Each of the 15 crystals that contain tungsten in the table was calculated with PBE+rVV10L in VASP, and the columns give the resulting volume per atom, density of states near the Fermi level and density.

| crystal | structure | volume per atom (Å³) | DOS within 0.2 eV of the Fermi level (states/eV per atom) | density (g/cm³) |
|---|---|---|---|---|
| HfWO4 | P4/mmm | 10.359 | 0.742 | 11.39 |
| WSi2 | I4/mmm | 13.579 | 0.086 | 9.78 |
| VWSi | half-Heusler | 17.041 | 0.811 | 8.54 |
| TiWTe2Se2 | P3m1 | 23.851 | 0.413 | 7.48 |
| TaW2Si6 | Fmmm | 13.952 | 0.264 | 9.48 |
| ZrW2 | cubic Laves | 18.571 | 0.466 | 13.68 |
| TaNbW2 | P4/mmm | 16.886 | 0.693 | 15.77 |
| TaW2Mo | P4/mmm | 16.386 | 0.382 | 16.33 |
| ZrWN2 | R-3m | 10.994 | 0.469 | 11.44 |
| WC | WC type | 10.458 | 0.146 | 15.55 |
| Ta2W3 | R-3m | 16.756 | 0.417 | 18.10 |
| Ta3Pt5W2 | P4/mmm | 15.954 | 0.713 | 19.63 |
| WAs2 | I4/mmm | 18.294 | 0.679 | 10.10 |
| VWN2 | Pmm2 | 9.483 | 0.481 | 11.50 |
| WSiGe | I4mm | 14.467 | 0.163 | 10.89 |

The highest density in the table belongs to Ta3Pt5W2 (19.63 g/cm³), the lowest to TiWTe2Se2 (7.48 g/cm³). Sorting by volume per atom gives no clear order in density.

Density follows from two quantities: the mean atomic mass and the volume per atom. Dividing the first, in u, by the second, in Å³, and multiplying by 1.6605 yields g/cm³. Averaged over the 5 crystals that contain tantalum, the density is 15.86 g/cm³, compared with 11.04 g/cm³ for the rest.